### On the effective electron mass and mean nearest-neighbour distance of crystals of three elements

For 7 crystals of three elements I calculated the effective electron mass and mean nearest-neighbour distance with PBEsol, using VASP 6.6.1, and the following table sets out the results.

```
crystal,electron mass (mₑ),mean nearest-neighbour distance (Å)
Mg3Zn5S8 (Pm),0.202,2.34
KRhO2 (R-3m),0.994,2.21
RbScH4 (I-4m2),0.781,2.06
NiWO4 (P2/c),0.844,1.88
Hg6Si2O7 (C2/m),0.439,1.85
WSeO6 (R-3),1.002,1.81
FeHO2 (C2/c),4.723,1.56
```

I find the largest mean nearest-neighbour distance for Mg3Zn5S8, at 2.34 Å, and the smallest for FeHO2, at 1.56 Å. If I compare two crystals from the table, the one with the larger effective electron mass more often than not has the smaller mean nearest-neighbour distance. I would point to KRhO2 and Hg6Si2O7 as a case that goes against this. Although KRhO2 has the larger effective electron mass (0.994 mₑ, compared with 0.439 mₑ), its mean nearest-neighbour distance (2.21 Å) is larger than that of Hg6Si2O7 (1.85 Å).